## Table of minimum direct gaps for crystals of space group C2

For 7 crystals of space group C2, the table gives the minimum direct gaps as calculated with RPBE using VASP 6.6.1. The crystal structures were relaxed with PBE beforehand. Unlike the other columns, the mean atomic mass follows directly from the formula.

| crystal | mean atomic mass (u) | minimum direct gap (eV) |
|---|---|---|
| TiSi3O8 | 21.7 | 4.446 |
| Si3GeO8 | 23.7 | 4.631 |
| SiGeO4 | 27.5 | 4.791 |
| Si3SnO8 | 27.6 | 3.585 |
| YScTa2O8 | 52.0 | 3.942 |
| Al2Cu2Se3S | 56.3 | 1.131 |
| Ga2Cu2Se3S | 66.9 | 0.229 |

In most cases, a crystal with a higher mean atomic mass has a smaller minimum direct gap. SiGeO4 runs against this: its mean atomic mass is higher than that of TiSi3O8 (27.5 u against 21.7 u), yet its minimum direct gap is larger (4.791 eV against 4.446 eV). For the 4 crystals that contain silicon, the mean minimum direct gap comes to 4.363 eV. For the others it comes to 1.767 eV.

Calculations of this kind do not show whether all of these crystals can be made, and some exist only on paper.